## Table of minimum direct gap, formation energy and effective electron mass for crystals that contain oxygen

This exercise uses 10 crystals that contain oxygen. Their minimum direct gap, formation energy and effective electron mass come from calculations with PBE in CP2K.

<table>
<tr><th>crystal</th><th>structure</th><th>minimum direct gap (eV)</th><th>formation energy (eV/atom)</th><th>electron mass (mₑ)</th></tr>
<tr><td>In2SiGeO7</td><td>Pm</td><td>1.69</td><td>-1.7608</td><td>0.27</td></tr>
<tr><td>Li3TaTe4O12</td><td>P1</td><td>3.15</td><td>-1.4805</td><td>1.50</td></tr>
<tr><td>MgZnO2</td><td>P-4m2</td><td>1.72</td><td>-1.9546</td><td>0.24</td></tr>
<tr><td>NbVO5</td><td>Pmn2_1</td><td>1.96</td><td>-2.4202</td><td>1.59</td></tr>
<tr><td>ScTaSi2O8</td><td>I-4m2</td><td>3.82</td><td>-2.9048</td><td>1.76</td></tr>
<tr><td>Y2ZnO4</td><td>R3m</td><td>2.33</td><td>-2.8400</td><td>0.39</td></tr>
<tr><td>Al2SnO5</td><td>Pnma</td><td>2.46</td><td>-2.2992</td><td>0.36</td></tr>
<tr><td>TiO2</td><td>C2/m</td><td>2.89</td><td>-3.0511</td><td>2.02</td></tr>
<tr><td>Sc2HfGeO7</td><td>Cmc2_1</td><td>1.74</td><td>-2.8170</td><td>2.31</td></tr>
<tr><td>ScGa2InO6</td><td>R3</td><td>2.60</td><td>-2.1060</td><td>0.29</td></tr>
</table>

There is a trend. A higher formation energy tends to go with a smaller effective electron mass. The trend has exceptions. One is Li3TaTe4O12. Its formation energy is -1.4805 eV/atom, above the -2.1060 eV/atom of ScGa2InO6. But its effective electron mass, 1.50 mₑ, is larger than the 0.29 mₑ of ScGa2InO6.

The formation energy of Y2ZnO4 is -2.8400 eV/atom, close to the -2.8170 eV/atom of Sc2HfGeO7. The effective electron mass, however, is 0.39 mₑ for Y2ZnO4 and 2.31 mₑ for Sc2HfGeO7. Sc2HfGeO7 has the largest effective electron mass in the table, 2.31 mₑ. The smallest effective electron mass belongs to MgZnO2, with 0.24 mₑ.